## Sheets that contain selenium: energy above the bulk, effective electron mass and band gap

Listed here are 6 sheets that contain selenium together with their energy above the bulk, effective electron mass and band gap. The calculations used r2SCAN+rVV10 as implemented in VASP 6.6.1.

| crystal | form | energy above the bulk (J/m²) | electron mass (mₑ) | band gap (eV) |
|---|---|---|---|---|
| InSe | 2 layers | 0.2 | 0.171 | 1.512 |
| SnSe | 2 layers | 0.5 | 0.183 | 1.149 |
| WSeS | 2 layers | 0.4 | 0.325 | 1.091 |
| SnSeS | 5 layers | 0.3 | 0.350 | 0.491 |
| MoTeSe | single layer | 0.4 | 0.573 | 1.381 |
| Ag2WSe4 | 2 layers | 0.3 | 0.675 | 1.222 |

Sorting the table by band gap leaves the effective electron mass without any clear pattern. Effective electron mass ranges from 0.171 mₑ for InSe up to 0.675 mₑ for Ag2WSe4.